# Results for crystals of four elements: maximum zone-centre phonon frequency without LO shift and mean nearest-neighbour distance

This entry records the maximum zone-centre phonon frequency without LO shift and mean nearest-neighbour distance of 20 crystals of four elements. The values came from r2SCAN calculations run in the unnamed code. The mean atomic mass in the table was not calculated in these runs. It follows from the formula.

```
crystal	structure	mean atomic mass (u)	max. phonon at Γ, no LO shift (cm⁻¹)	mean nearest-neighbour distance (Å)
TiSi2SnO8	Cmmm	29	868.53	1.826
ScAlCu2O4	P-3m1	33	771.38	1.883
MgZnHgO3	P3m1	56	597.52	1.994
Ba2SiGeO6	Fm-3m	47	680.81	2.053
Mg2ZnHgO4	P4mm	47	582.43	2.055
Ga3InAs2N2	P3m1	63	614.06	2.160
K2TaBiO6	P4/mmm	56	712.31	2.178
Ba2ScSbO6	P4/mmm	54	715.19	2.184
NbWCN	Pmm2	76	664.11	2.189
Hf2TiCN2	P-3m1	74	638.92	2.225
WMoSiB	P3m1	80	672.91	2.332
Cd3Br2Cl2F2	Fmmm	67	501.45	2.378
LiAlCo4Se8	F-43m	64	371.30	2.380
ZnSnAsP	I2_12_12_1	72	328.22	2.443
LiMg2InS4	I-42m	37	365.41	2.452
BeCdTeSe	P3m1	82	461.71	2.474
TaAlCoNi	P4mm	81	345.38	2.495
AlGaBiAs	P3m1	95	349.78	2.558
In4SbAsP2	R3m	90	318.92	2.607
TiTaRuW	F-43m	128	290.91	2.723
```

A higher maximum zone-centre phonon frequency without LO shift tended to go with a smaller mean nearest-neighbour distance in this table. One case ran the other way: Ba2ScSbO6, with the higher maximum zone-centre phonon frequency without LO shift (715.19 cm⁻¹ against 597.52 cm⁻¹ for MgZnHgO3), had a mean nearest-neighbour distance of 2.184 Å, larger than the 1.994 Å of MgZnHgO3. Averaged over the 7 crystals that contain oxygen, the maximum zone-centre phonon frequency without LO shift was 704.02 cm⁻¹, against 455.62 cm⁻¹ for the rest. The maximum zone-centre phonon frequency without LO shift was highest for TiSi2SnO8 (868.53 cm⁻¹) and lowest for TiTaRuW (290.91 cm⁻¹). Not all of these crystals have necessarily been made. Some exist only on paper, and the calculations did not decide the question.